The table below lists the calculated density of states near the Fermi level and work function of 9 films that contain cobalt, obtained with r2SCAN+rVV10 in the unnamed plane-wave code. All calculations start from structures that had already been relaxed with PBEsol.

| crystal | crystal structure | film | DOS within 0.2 eV of the Fermi level (states/eV per atom) | work function (eV) |
|---|---|---|---|---|
| SrYCoO4(100) | I4mm | 9.2 Å | 0.215 | 3.309 |
| CoCu5Pt(010) | Cm | 5.2 Å | 0.399 | 4.620 |
| Co2NiSi6(100) | I4/mmm | 5.6 Å | 0.401 | 4.900 |
| MnCo2Si(110) | Heusler | 7.9 Å | 0.468 | 4.704 |
| CoNiSi2(001) | P2_1 | 8.8 Å | 0.472 | 4.808 |
| CoNiRuGe6(110) | Imm2 | 9.8 Å | 0.590 | 4.904 |
| Al3CoNi2(10-10) | P-3m1 | 17.5 Å | 0.622 | 4.524 |
| Co3B(001) | Pnma | 10.9 Å | 0.729 | 4.850 |
| Co2Ni2Cu(10-11) | R-3m | 4.2 Å | 0.792 | 4.599 |

- For these crystals, the work function and the density of states near the Fermi level appear to vary independently of each other.
- Among these crystals, Co2Ni2Cu(10-11) has the highest density of states near the Fermi level at 0.792 states/eV per atom, while SrYCoO4(100) has the lowest at 0.215 states/eV per atom.
- Compare CoNiSi2(001) (work function 4.808 eV, density of states near the Fermi level 0.472 states/eV per atom) with Co3B(001) (work function 4.850 eV, density of states near the Fermi level 0.729 states/eV per atom): nearly equal in work function, yet clearly apart in density of states near the Fermi level.